Here we look at 13 crystals of space group I4/mmm that contain oxygen. Their band gaps, given in the table, come from calculations with LAK carried out in VASP 6.6.1. Before these calculations, the structures were relaxed with PBEsol, a different method. The mean atomic mass is simply obtained from the formula of each crystal, not from the calculations.

| crystal | mean atomic mass (u) | band gap (eV) |
|---|---|---|
| Sr2HfO4 | 59.68 | 4.5 |
| ZrHf2O6 | 60.47 | 4.2 |
| Sr2SnO4 | 51.14 | 3.9 |
| Hf2Pb3O7 | 90.88 | 2.7 |
| NaAgO | 48.95 | 1.7 |
| Ca5Te4O | 72.68 | 1.6 |
| Sr4Sb2O | 87.14 | 1.3 |
| Ca4Sb2O | 59.98 | 1.3 |
| Sr3Ru2O7 | 48.08 | 0.0 |
| Sr2MoO4 | 47.88 | 0.0 |
| Ba2La2CdO6 | 69.17 | 0.0 |
| Ru2Pb3O7 | 77.98 | 0.0 |
| Sr2RhO4 | 48.88 | 0.0 |

If we compare the mean atomic mass with the band gap, no clear pattern emerges from these crystals. For the 3 crystals that contain hafnium, the band gap averages 3.8 eV, whereas the remaining crystals have a mean of 1.0 eV.